The table below lists the band gaps of 8 crystals of space group Pm that contain selenium, calculated with LDA in PySCF. Structural relaxation had been done earlier, with rVV10. The mean atomic mass is taken from the formula of each crystal, not from the calculations.

```
crystal	mean atomic mass (u)	band gap (eV)
Ge3SnTeSe3	88	0.4
Ge2SnPbSe2S2	87	0.7
Pb4TeSeS2	137	0.3
Zn3SnTeSe3	85	0.7
Ge4TeSeS2	70	0.7
Sn4Se3S	93	0.6
Ge4Se3S	70	0.9
Ge2SnPbSe4	98	0.6
```

Ge4Se3S shows the largest band gap in the table (0.9 eV), while the smallest belongs to Pb4TeSeS2 (0.3 eV). The band gap and the mean atomic mass tend to move in opposite directions: a larger band gap usually comes with a lower mean atomic mass.

Ge2SnPbSe4 goes against this trend. Its band gap is larger than that of Ge3SnTeSe3, 0.6 eV against 0.4 eV. Yet its mean atomic mass is higher, 98 u against 88 u. For the 4 crystals in the table that contain tellurium, the mean band gap comes to 0.5 eV. The remaining crystals have a mean of 0.7 eV. Band gaps calculated with LDA are usually smaller than measured ones.